### Crystals that contain tungsten: density and volume per atom

SevenNet-0 calculations in SevenNet 0.13.0 give the density and volume per atom of the 6 crystals that contain tungsten listed here. The mean atomic mass needs no calculation beyond the formula.

| crystal | density (g/cm³) | mean atomic mass (u) | volume per atom (Å³) |
|---|---|---|---|
| RhW (WC type) | 15.57 | 143.38 | 15.289 |
| TiW2N3 (P-6m2) | 12.32 | 76.26 | 10.277 |
| WMo3 (Fm-3m) | 12.22 | 117.92 | 16.023 |
| NbW2Si4Ge2 (Fmm2) | 8.99 | 79.80 | 14.743 |
| Sr2CuWO6 (I4/m) | 6.65 | 51.86 | 12.956 |
| Al4W (I4/m) | 6.36 | 58.35 | 15.247 |

At 16.023 Å³, the volume per atom of WMo3 is the largest in the table. At 10.277 Å³, that of TiW2N3 is the smallest. Volume per atom and mean atomic mass tend to rise together, with a larger volume per atom mostly paired with a higher mean atomic mass. Against this tendency, WMo3 has a larger volume per atom than RhW (16.023 Å³ against 15.289 Å³) and yet a lower mean atomic mass (117.92 u against 143.38 u). Similar volume per atom does not mean similar mean atomic mass: RhW and Al4W have 15.289 Å³ and 15.247 Å³, but 143.38 u and 58.35 u.